The table below lists the mean nearest-neighbour distance, degree of spin polarisation near the Fermi level and lattice parameter c of 6 crystals of space group R-3c that contain oxygen. All values were calculated with PBE in the unnamed code.

| crystal | mean nearest-neighbour distance (Å) | degree of spin polarisation (%) | c (Å) |
|---|---|---|---|
| LaNiO3 | 2.05 | 29 | 13.1104 |
| LaCoO3 | 2.05 | 70 | 13.1236 |
| ScMnO3 | 2.00 | 96 | 13.0194 |
| ScFeO3 | 1.94 | 99 | 12.3052 |
| Fe2O3 | 1.89 | 99 | 13.3087 |
| VBO3 | 1.52 | 100 | 14.6604 |

On the whole, the degree of spin polarisation near the Fermi level decreased as the mean nearest-neighbour distance increased, so that crystals with a larger mean nearest-neighbour distance mostly had a lower degree of spin polarisation near the Fermi level.